The density of states near the Fermi level, net spin moment per atom and mean nearest-neighbour distance of films that contain cobalt

For 18 films that contain cobalt I calculated the density of states near the Fermi level, net spin moment per atom and mean nearest-neighbour distance with PBE, using the unnamed code, and the following table sets out the results.

| crystal | crystal structure | film | DOS within 0.2 eV of the Fermi level (states/eV per atom) | net moment per atom (μB) | mean nearest-neighbour distance (Å) |
|---|---|---|---|---|---|
| FeCoB2(010) | P2_1/m | 7.5 Å | 0.607 | 0.265 | 1.93 |
| Fe3CoB2(110) | Fmm2 | 5.4 Å | 0.795 | 1.276 | 2.06 |
| CrCo2Si(110) | Heusler | 4.0 Å | 1.205 | 0.622 | 2.37 |
| Co3Ge2(11-20) | P-6m2 | 5.9 Å | 1.085 | 0.578 | 2.38 |
| Fe2Co5(100) | C2/m | 3.9 Å | 1.484 | 2.114 | 2.39 |
| MnFe2Co(010) | Imm2 | 8.1 Å | 1.120 | 2.246 | 2.41 |
| FeCo(100) | Cmmm | 9.9 Å | 1.009 | 2.281 | 2.41 |
| CoNiPt(11-20) | P3m1 | 4.0 Å | 1.415 | 1.059 | 2.41 |
| Fe2CoNi(100) | Imm2 | 7.4 Å | 0.910 | 1.959 | 2.41 |
| TiFeCo2(110) | – | 8 Å, Ti at the surface | 0.685 | 1.117 | 2.42 |
| Fe3Co(010) | Cmmm | 6.0 Å | 0.912 | 2.431 | 2.43 |
| Al2CoNi(110) | – | 10 Å, Al at the surface | 0.538 | 0.063 | 2.44 |
| TaCo2(10-10) | P6_3/mmc | 12.4 Å | 1.416 | 0.154 | 2.46 |
| CoAg(11-20) | R-3m | 5.4 Å | 1.200 | 0.887 | 2.46 |
| FeCoPd2(110) | Pmmm | 8.8 Å | 0.940 | 1.410 | 2.54 |
| ScTaCo2(110) | P4/mmm | 10.9 Å | 0.772 | 0.184 | 2.56 |
| Co2Rh3Ir(100) | – | 13 Å, Co at the surface | 1.362 | 0.686 | 2.60 |
| CoPt(110) | P4/mmm | 9.5 Å | 1.390 | 1.181 | 2.61 |

A plot of mean nearest-neighbour distance against density of states near the Fermi level for these crystals would show no clear trend. The density of states near the Fermi level ranges from 0.538 states/eV per atom for Al2CoNi(110) up to 1.484 states/eV per atom for Fe2Co5(100).